**Table of minimum direct gap and effective hole mass for crystals that contain phosphorus**

The table below lists the minimum direct gap and effective hole mass of 8 crystals that contain phosphorus, calculated with PBE in GPAW with local orbitals. Geometries were taken from a previous relaxation with PBEsol. The mean atomic mass in the table is not a result of the calculations but follows directly from the formula.

| crystal | structure | mean atomic mass (u) | minimum direct gap (eV) | hole mass (mₑ) |
|---|---|---|---|---|
| AlP | zinc blende | 29 | 3.278 | 0.35 |
| Al4GaP5 | I-4 | 33 | 2.101 | 0.32 |
| AlGaBP3 | P3m1 | 33 | 1.159 | 0.28 |
| LiZnP | half-Heusler | 34 | 1.774 | 0.23 |
| AgPN2 | I-42d | 42 | 2.758 | 1.25 |
| Al2In2AsP3 | Pm | 56 | 1.131 | 0.22 |
| ZrCoP | half-Heusler | 60 | 2.068 | 1.21 |
| TaPb2PO6 | Amm2 | 72 | 1.777 | 0.87 |

Effective hole mass and minimum direct gap follow each other loosely: the crystals with a larger effective hole mass are mostly those with a larger minimum direct gap. A counterexample is given by ZrCoP and AlP. Although ZrCoP has the larger effective hole mass (1.21 mₑ against 0.35 mₑ), a smaller minimum direct gap is obtained for it (2.068 eV against 3.278 eV). In terms of minimum direct gap, AlP comes out on top with 3.278 eV, and Al2In2AsP3 at the bottom with 1.131 eV.